For 12 crystals that contain silver I ran LDA calculations in FLEUR MaX-R8.1. The table shows the resulting Fermi velocity and net spin moment per atom. The crystal structures come from a prior PBEsol relaxation.

```
crystal	mean Fermi velocity (×10⁵ m/s)	net moment per atom (μB)
GdAg (CsCl type)	3.62	3.54
EuAg3 (Fm-3m)	3.10	1.71
MnAgPtGe (F-43m)	5.24	0.99
MnAg2Si (Heusler)	6.02	0.98
MnNiAgGe (F-43m)	4.49	0.97
CoAg (NiAs type)	2.74	0.83
CrAgTe2 (R3m)	2.63	0.75
CoCuAg (Imm2)	2.21	0.51
CoAg3 (Imm2)	2.68	0.39
Ni3Ag (Cmmm)	2.10	0.35
NiAg (P4/mmm)	2.78	0.09
NiAg (CsCl type)	2.31	0.07
```

Crystals with a larger net spin moment per atom mostly have a higher Fermi velocity as well, though not in every case. I'd point to GdAg and MnAg2Si as one exception. The net spin moment per atom is 3.54 μB for GdAg and 0.98 μB for MnAg2Si, while the Fermi velocity is 3.62 ×10⁵ m/s for GdAg and 6.02 ×10⁵ m/s for MnAg2Si, so the Fermi velocity of GdAg is lower despite its larger net spin moment per atom.

The 3 crystals that contain manganese have a mean Fermi velocity of 5.25 ×10⁵ m/s, the others one of 2.69 ×10⁵ m/s. Of all the entries, MnAg2Si comes out with the highest Fermi velocity (6.02 ×10⁵ m/s), while the lowest Fermi velocity belongs to Ni3Ag (2.10 ×10⁵ m/s).